# Table of mean nearest-neighbour distance and formation energy for crystals of space group Cm

We now look at 16 crystals of space group Cm. Their mean nearest-neighbour distance and formation energy, as given below, come from PBEsol calculations carried out in VASP 6.6.1.

| crystal | mean nearest-neighbour distance (Å) | formation energy (eV/atom) |
|---|---|---|
| AlIn6As5N2 | 2.3480 | -0.082 |
| In2B4P3N3 | 1.7739 | -0.130 |
| ZnCdHg2Te4 | 2.7351 | -0.250 |
| CoNiPbS4 | 2.2392 | -0.269 |
| Al4InSb2P3 | 2.4424 | -0.283 |
| AlGa2SbP2 | 2.4010 | -0.310 |
| ScInC3N6 | 1.3996 | -0.314 |
| AlGa2As2N | 2.1107 | -0.353 |
| Na3LiGe8N12 | 1.9015 | -0.373 |
| GaIn3Te2S4 | 2.4446 | -0.480 |
| Cd3SeS2 | 2.5434 | -0.595 |
| Zr2Sn2Te3SeS4 | 2.6688 | -0.764 |
| HfTiW2N4O4 | 1.9049 | -1.714 |
| MgGeO3 | 1.8315 | -2.047 |
| ScGaO3 | 1.9442 | -2.717 |
| ZrHfSi2O8 | 1.7791 | -3.097 |

The mean nearest-neighbour distance does not follow the formation energy in any clear way across this table. Although AlGa2SbP2 and ScInC3N6 share nearly the same formation energy, -0.310 eV/atom and -0.314 eV/atom, they differ clearly in mean nearest-neighbour distance, which is 2.4010 Å for AlGa2SbP2 and 1.3996 Å for ScInC3N6. For the mean nearest-neighbour distance, the two extremes are ZnCdHg2Te4, at 2.7351 Å, and ScInC3N6, at 1.3996 Å.